The table below gives the transverse speed of sound and bulk modulus of 14 crystals of four elements, as calculated with PET-OMat-S in UPET 0.3.1.

| crystal | structure | transverse speed of sound (km/s) | bulk modulus (GPa) |
|---|---|---|---|
| Ta2W4C5N | Cm | 3.936 | 351.2 |
| NbW3C2N2 | Pmm2 | 4.165 | 350.4 |
| WMoSiC | P3m1 | 3.641 | 258.7 |
| Co4Mo4SiGe3 | P-43m | 2.756 | 174.5 |
| KBaTi2O6 | Fm-3m | 4.394 | 148.2 |
| Ba2LuNbO6 | Fm-3m | 3.500 | 139.2 |
| AlGa2AsN2 | Pm | 3.149 | 86.3 |
| Nb2Mo2Se3S3 | Pm | 2.633 | 73.2 |
| Ca3Ag3AsP2 | P-6 | 2.719 | 63.6 |
| ZrCu2PbS4 | Pm | 2.317 | 59.9 |
| CuSnTeSe | R3m | 1.624 | 58.3 |
| GaIn3SbP3 | Pmm2 | 2.396 | 52.7 |
| Cd12TeSe9S2 | Cm | 1.716 | 44.9 |
| AlInAg2Se4 | Pm | 1.610 | 41.2 |

The transverse speed of sound is highest for KBaTi2O6 (4.394 km/s) and lowest for AlInAg2Se4 (1.610 km/s). Where the transverse speed of sound is higher, the bulk modulus is mostly higher too. This does not hold for KBaTi2O6 and Ta2W4C5N. The transverse speed of sound of KBaTi2O6 is higher (4.394 km/s against 3.936 km/s), but its bulk modulus is lower, at 148.2 GPa against 351.2 GPa. The tendency is also broken by Ba2LuNbO6 and Co4Mo4SiGe3. Although a higher transverse speed of sound is found for Ba2LuNbO6 (3.500 km/s, compared with 2.756 km/s for Co4Mo4SiGe3), its bulk modulus, 139.2 GPa, is lower than the 174.5 GPa of Co4Mo4SiGe3. The 4 crystals that contain selenium have a mean transverse speed of sound of 1.896 km/s, and the others one of 3.297 km/s.